The table lists formation energies for 14 crystals that contain phosphorus, calculated with r2SCAN in GPAW 26.7.0. Mean atomic mass is not a calculated result. It follows from the formula.

| crystal | structure | formation energy (eV/atom) | mean atomic mass (u) |
|---|---|---|---|
| Cd2Ge2Bi2AsP | P1 | 0.0268 | 112 |
| Al8In2Sb2As3P5 | Cm | −0.5260 | 53 |
| CuAgP2Se2 | Pmc2_1 | −0.1107 | 65 |
| In2AsP | Cm | −0.3871 | 84 |
| In2AsP | F-43m | −0.3861 | 84 |
| Cu4SnP4 | P-43m | 0.0853 | 55 |
| Zr2Hf4P5C | Cm | −1.3412 | 89 |
| OsP2 | Pnnm | −0.6169 | 84 |
| BaBe2P2 | I4/mmm | −0.8508 | 43 |
| Al2B4P3N3 | C2 | −0.2622 | 19 |
| HfP2 | P6/mmm | −0.1829 | 80 |
| CdHgP4 | F222 | −0.0859 | 73 |
| Al8Sb3P2N3 | P3m1 | −0.3415 | 43 |
| TaWMo2P4 | Amm2 | −0.7091 | 85 |

The highest formation energy in the table belongs to Cu4SnP4 (0.0853 eV/atom), the lowest to Zr2Hf4P5C (−1.3412 eV/atom). Sorting by mean atomic mass gives no recognisable pattern in formation energy.